PBEsol calculations performed in SIESTA provide the distance to the site's neighbours and density of states near the Fermi level of the 7 point defects in crystals that contain selenium collected here.

```
crystal     crystal structure                                          defect  mean distance to neighbours (Å)  DOS within 0.4 eV of the Fermi level (states/eV per atom)
VAgSeO                   Pmm2                                           25% N                             1.83                                                       0.44
PdTeSe                   P3m1                                           25% I                             2.73                                                       0.49
TaSn3Se8                    –               Sb-doped, sheet, cell of 24 atoms                             2.83                                                       0.19
CuSe2                    Pnnm                                           25% S                             2.38                                                       0.48
Zn2GaCuSe4                R3m  25% Al, +1% biaxial strain in the (0001) plane                             2.49                                                       0.31
Cd2SeS                   R-3m                                        14.3% Br                             2.94                                                       0.07
ZrTeSe                      –                                  14.3% Y, sheet                             2.92                                                       0.18
```

Among these crystals, Cd2SeS with 14.3% Br has the largest distance to the site's neighbours (2.94 Å) and VAgSeO with 25% N the smallest distance to the site's neighbours (1.83 Å). Distance to the site's neighbours and density of states near the Fermi level are negatively correlated in this set: crystals whose distance to the site's neighbours is larger mostly have a lower density of states near the Fermi level. One exception concerns PdTeSe with 25% I and VAgSeO with 25% N. The distance to the site's neighbours is larger for PdTeSe with 25% I (2.73 Å) than for VAgSeO with 25% N (1.83 Å), whereas the density of states near the Fermi level is higher for PdTeSe with 25% I (0.49 states/eV per atom) than for VAgSeO with 25% N (0.44 states/eV per atom).